### Computed density, elastic constant C33 and maximum zone-centre phonon frequency without LO shift for a set of crystals of space group P-6m2

For 19 crystals of space group P-6m2, the table gives the density, elastic constant C33 and maximum zone-centre phonon frequency without LO shift as calculated with PET-OMat-S. The calculations were run in UPET.

| crystal | density (g/cm³) | C33 (GPa) | max. phonon at Γ, no LO shift (cm⁻¹) |
|---|---|---|---|
| AgSn3 | 7.605 | 72 | 132.57 |
| In2CuAg | 8.422 | 155 | 173.51 |
| CdNi2Au2Ge | 12.424 | 193 | 226.36 |
| Ni2AsI | 7.416 | 95 | 236.94 |
| Co2CuAg | 9.235 | 233 | 248.77 |
| RbBa2PCl2 | 3.471 | 44 | 252.62 |
| Mn3Pd | 9.166 | 192 | 258.44 |
| Pd3Ge2 | 9.104 | 172 | 266.45 |
| InNi4 | 8.849 | 250 | 275.31 |
| Ru3Ge2 | 9.431 | 320 | 296.79 |
| AlCo6P4 | 6.787 | 282 | 470.00 |
| Cr2W3N5 | 12.445 | 570 | 552.45 |
| Zr4AlInC2 | 6.136 | 222 | 563.93 |
| Hf4AlInC2 | 10.587 | 244 | 596.06 |
| Cr5W2N7 | 9.707 | 719 | 614.50 |
| TaVN2 | 10.969 | 788 | 626.77 |
| TiNbInC | 7.109 | 247 | 637.49 |
| Ti4AlInC2 | 5.075 | 263 | 639.01 |
| HfTaAl3C4 | 7.801 | 329 | 824.76 |

Across most of the table, the crystals with a higher maximum zone-centre phonon frequency without LO shift are also the ones with a higher elastic constant C33. This does not hold for TiNbInC and Cr2W3N5. Although TiNbInC has the higher maximum zone-centre phonon frequency without LO shift of the two (637.49 cm⁻¹ against 552.45 cm⁻¹), its elastic constant C33 is lower, at 247 GPa against 570 GPa. A further exception concerns Zr4AlInC2 and InNi4. Zr4AlInC2 has the higher maximum zone-centre phonon frequency without LO shift of the two (563.93 cm⁻¹ against 275.31 cm⁻¹), yet its elastic constant C33 of 222 GPa is lower than the 250 GPa of InNi4. The crystals TaVN2 and TiNbInC have nearly the same maximum zone-centre phonon frequency without LO shift, 626.77 cm⁻¹ and 637.49 cm⁻¹, but clearly different values of the elastic constant C33, 788 GPa and 247 GPa.

The calculations describe the crystals as given, but they do not establish that all of them can be made. Some have so far existed only on paper.